## Calculated change in volume per atom, distance to the site's neighbours and gap between filled and empty levels for point defects in crystals that contain zinc

Below are calculated change in volume per atom, distance to the site's neighbours and gap between filled and empty levels for 11 point defects in crystals that contain zinc. Method: HSE06, program: unnamed code.

```
crystal      crystal structure                      defect  change in volume (%)  mean distance to neighbours (Å)  gap between filled and empty levels (eV)
ZnCuAgSnTe4                I-4  Bi-doped, cell of 32 atoms                 1.058                           2.9625                                     0.000
ZnTe               zinc blende                    6.25% Ga                 1.249                           2.7901                                     0.000
ZnCu2GeS4                I-42m                    12.5% Cl                 3.694                           2.5552                                     0.000
ZnGeP2                   I-42d  Cd-doped, cell of 40 atoms                 1.153                           2.5180                                     1.948
ZnCu2SiSe4              Pmn2_1  Ge-doped, cell of 32 atoms                 0.741                           2.3809                                     1.458
ZnSnP2                   I-42d  Mo-doped, cell of 40 atoms                -0.867                           2.3762                                     1.401
ZnAg2SiO4                   Pc  As-doped, cell of 32 atoms                 3.692                           2.3515                                     0.877
ZnWO4                     P2/c  Ga-doped, cell of 24 atoms                -1.347                           2.0355                                     0.000
InGaZnO4                   R3m  Co-doped, cell of 28 atoms                -3.571                           1.9817                                     3.278
ScZn3AlO6                  R3m  Ga-doped, cell of 44 atoms                 0.623                           1.8842                                     0.000
ZnGa2O4                 spinel   B-doped, cell of 56 atoms                -1.264                           1.5695                                     0.000
```

Crystals with a larger change in volume per atom mostly have a larger distance to the site's neighbours as well, though not in every case. As-doped ZnAg2SiO4 and Bi-doped ZnCuAgSnTe4 go against this. As-doped ZnAg2SiO4 has the larger change in volume per atom of the two (3.692 % against 1.058 %), yet its distance to the site's neighbours is smaller: 2.3515 Å against 2.9625 Å. Of all the crystals here, Co-doped InGaZnO4 has the smallest change in volume per atom, -3.571 %, and ZnCu2GeS4 with 12.5% Cl the largest, 3.694 %. For the 3 crystals that contain copper, the change in volume per atom averages 1.831 %. The others average -0.041 %.